Here are 14 crystals that contain oxygen. The columns show effective hole mass, effective electron mass, density and volume per atom. These are calculated values. The method is LDA, and the program is SIESTA.

| crystal | structure | hole mass (mₑ) | electron mass (mₑ) | density (g/cm³) | volume per atom (Å³) |
|---|---|---|---|---|---|
| TaNbAl2O8 | Cm | 2.658 | 1.34 | 5.5 | 11.5 |
| CdSnO3 | R-3 | 2.449 | 0.16 | 7.3 | 12.7 |
| Hf2SiGeO8 | P-1 | 1.962 | 0.78 | 8.0 | 10.2 |
| YTaO4 | P2/c | 1.797 | 1.57 | 7.9 | 11.7 |
| TaNbSbAsO10 | Amm2 | 1.721 | 0.97 | 4.9 | 15.3 |
| Na2TaNbO6 | P4/m | 1.612 | 0.40 | 6.0 | 11.5 |
| GaAg2BiO4 | P-3m1 | 1.592 | 0.39 | 8.1 | 14.3 |
| Ba2TiSnO6 | P4/mmm | 1.305 | 0.62 | 6.8 | 13.0 |
| Zn3AlInO6 | R3m | 1.136 | 0.25 | 5.9 | 11.1 |
| SnO2 | P4_2/nmc | 0.992 | 0.14 | 7.4 | 11.2 |
| MgZn2CdO4 | R3m | 0.516 | 0.15 | 5.5 | 12.4 |
| ZnO | wurtzite | 0.509 | 0.17 | 6.0 | 11.3 |
| HfTi2Pb3O9 | Cmmm | 0.433 | 0.68 | 9.2 | 12.5 |
| MgZn3Cd4O8 | Pm | 0.266 | 0.09 | 6.2 | 13.3 |

Among these crystals, HfTi2Pb3O9 has the highest density. TaNbSbAsO10 has the lowest one. Compare the effective hole mass with the density. No clear pattern appears. The mean density is 5.5 g/cm³ for the 3 crystals that contain niobium. It is 7.1 g/cm³ for the remaining ones.